## Crystals of space group P-6m2: calculated density and mean nearest-neighbour distance

The following table gives calculated values of density and mean nearest-neighbour distance for 11 crystals of space group P-6m2. The calculations were carried out in UPET at the PET-OMat-S+D3(BJ) level. The column giving the mean atomic mass is determined by the formula of each crystal rather than by the calculations.

```
crystal,mean atomic mass (u),density (g/cm³),mean nearest-neighbour distance (Å)
AlBN2,16.5,2.184,1.658
AlB7N8,13.4,2.185,1.507
B4PN3,14.5,2.242,1.573
B4AsN3,20.0,2.834,1.624
AlGa3B4P4N4,28.7,3.295,1.832
La2ZnP2Te,88.8,4.544,2.613
InS,73.4,4.662,2.536
InSe,96.9,5.494,2.664
InTe,121.2,5.717,2.824
GaTlS2,84.6,5.736,2.485
Mo2Se3S,76.8,6.659,2.494
```

The mean atomic mass and the density broadly rise together: crystals whose mean atomic mass is higher usually also have a higher density. One pair that departs from this trend is InSe and Mo2Se3S. Although the mean atomic mass of InSe is higher (96.9 u compared with 76.8 u), its density of 5.494 g/cm³ is lower than the 6.659 g/cm³ found for Mo2Se3S. Even with its heavier atoms, InSe ends up less dense than Mo2Se3S. The volume per atom of InSe is 29.288 Å³, compared with 19.154 Å³ for Mo2Se3S, and as density equals mean atomic mass divided by volume per atom, this explains the difference. The mean density amounts to 2.548 g/cm³ among the 5 crystals that contain boron and to 5.469 g/cm³ among the remaining ones.